The table lists mean nearest-neighbour distance, minimum optical phonon frequency and maximum zone-centre phonon frequency without LO shift for 12 crystals that contain palladium. All values were calculated with PET-OMat-S in UPET.

\begin{tabular}{lrrr}
\hline
crystal & mean nearest-neighbour distance (Å) & min. optical phonon at Γ (cm⁻¹) & max. phonon at Γ, no LO shift (cm⁻¹) \\
\hline
LuPd3 (Cu3Au type) & 2.8822 & 107 & 167.90 \\
Pd5Pt (Pmmm) & 2.7849 & 53 & 205.27 \\
ZnNiCuPd (F-43m) & 2.5566 & 161 & 223.02 \\
Fe2PdPt (Pmm2) & 2.6643 & 63 & 239.49 \\
Mn2Ni3Pd2Pt (Pmm2) & 2.6038 & 104 & 249.86 \\
Pd2SiGe (Pm) & 2.4876 & 70 & 331.18 \\
LiGa2Pd (Heusler) & 2.6736 & 133 & 335.77 \\
Pd4Si3Ge (Pm) & 2.4686 & 81 & 351.60 \\
NiPd3PtSi5 (P4mm) & 2.5929 & 24 & 352.06 \\
TiNi2PdSi8 (Cmmm) & 2.3883 & -82 & 377.34 \\
CoPdB (Fmmm) & 2.2336 & -170 & 447.13 \\
ZnBe2Al2Pd (Pm) & 2.3378 & -135 & 568.56 \\
\hline
\end{tabular}

Of all crystals in the table, LuPd3 has the largest mean nearest-neighbour distance, with 2.8822 Å. CoPdB has the smallest, with 2.2336 Å. In this table, a higher maximum zone-centre phonon frequency without LO shift tends to go with a smaller mean nearest-neighbour distance. The tendency has exceptions. Compare LiGa2Pd with ZnNiCuPd. The maximum zone-centre phonon frequency without LO shift is 335.77 cm⁻¹ for LiGa2Pd and 223.02 cm⁻¹ for ZnNiCuPd, so it is higher for LiGa2Pd. The mean nearest-neighbour distance is 2.6736 Å for LiGa2Pd and 2.5566 Å for ZnNiCuPd, which is larger for LiGa2Pd. The phonon table lists imaginary frequencies as negative numbers. Where such a value appears, the structure is not stable as given.